### Calculated basal-plane product of resistivity and mean free path and electron mean free path at 300 K of crystals that contain lanthanum

The table below lists the basal-plane product of resistivity and mean free path and electron mean free path at 300 K of 7 crystals that contain lanthanum, as calculated with PBEsol in the unnamed plane-wave code.

| crystal | structure | basal-plane product of resistivity and mean free path (×10⁻¹⁶ Ω m²) | electron mean free path at 300 K (nm) |
|---|---|---|---|
| LaAl4 | I4/mmm | 14.30 | 7.1 |
| LaHfN2 | R-3m | 12.55 | 8.7 |
| LaCd2Ge2 | P-3m1 | 15.96 | 8.3 |
| LaCuSi | P6_3/mmc | 26.84 | 8.2 |
| LaZn5 | P6/mmm | 20.19 | 6.7 |
| LaSi2Ge2 | P-3m1 | 10.50 | 3.9 |
| LaGe2 | I4_1/amd | 18.85 | 5.0 |

Ordering the crystals by basal-plane product of resistivity and mean free path does not bring any evident order to their electron mean free path at 300 K.